The table lists the band gaps of 10 crystals of space group C2/m, calculated with LDA in CP2K. Lattice parameters and atomic positions were fixed at the values from a PBE relaxation. The mean atomic mass is taken from the formulas. It is not an output of the calculations.

| crystal | band gap (eV) | mean atomic mass (u) |
|---|---|---|
| Y2Si2O7 | 4.62 | 31 |
| Al2O3 | 4.24 | 20 |
| AlGaS3 | 1.01 | 39 |
| Si2Ge | 0.36 | 43 |
| YScAlN3 | 0.29 | 34 |
| Mg5AlIn | 0.00 | 38 |
| CoGe | 0.00 | 66 |
| Ni3Sn4 | 0.00 | 93 |
| VNi4Mo | 0.00 | 64 |
| Mg5In2 | 0.00 | 50 |

Across the table, a larger band gap generally occurs with a lower mean atomic mass. AlGaS3 runs against this trend: its band gap is larger than that of YScAlN3 (1.01 eV against 0.29 eV), yet its mean atomic mass is higher (39 u against 34 u).